Below are 14 films that contain phosphorus. For each one the electron affinity, ionisation energy and band gap were calculated with HSE06@PBE, using GPAW. The crystal structures were relaxed beforehand with PBEsol.

```
crystal         crystal structure    film  electron affinity (eV)  ionisation energy (eV)  band gap (eV)
Al3AsP2(11-20)               P3m1   5.9 Å                   4.922                   5.939           1.02
Al2B3P5(010)                   Cm   6.8 Å                   4.398                   5.888           1.49
GaAlP2(11-20)                P3m1   5.8 Å                   4.336                   6.175           1.84
In2PBr(100)                Pmn2_1   8.3 Å                   4.225                   5.216           0.99
AlGaIn2P4(010)                 Cm   6.0 Å                   4.197                   5.979           1.78
CdGeP2(110)                 I-42d   4.0 Å                   4.127                   6.048           1.92
Al5As3P2(100)                Imm2   7.9 Å                   4.014                   5.960           1.95
AlIn2SbP2(100)               Imm2  10.5 Å                   3.970                   5.249           1.28
Mg2Be4P3N(010)                 Cm   5.3 Å                   3.849                   5.329           1.48
In2AsP(110)                 I-42d   8.4 Å                   3.740                   5.390           1.65
AlP(10-10)               wurtzite  10.0 Å                   3.597                   6.184           2.59
Al4GaP5(100)                 Imm2   3.9 Å                   3.507                   6.448           2.94
GaIn4AsP4(010)                 Cm   4.1 Å                   3.461                   5.769           2.31
AlIn2P3(11-20)               P3m1   4.1 Å                   3.397                   6.033           2.64
```

Of all the crystals, Al4GaP5(100) has the largest band gap. It is 2.94 eV. At the other end stands In2PBr(100), with 0.99 eV. There is a trend. A higher ionisation energy tends to go with a larger band gap.

The trend fails for AlGaIn2P4(010) and GaIn4AsP4(010). Their ionisation energy values are 5.979 eV and 5.769 eV. Their band gap values are 1.78 eV and 2.31 eV. The band gap of AlGaIn2P4(010) is smaller, although its ionisation energy is higher. Compare Al3AsP2(11-20) with Al5As3P2(100). The ionisation energy is almost equal, 5.939 eV and 5.960 eV. But the band gap is 1.02 eV for Al3AsP2(11-20) and 1.95 eV for Al5As3P2(100).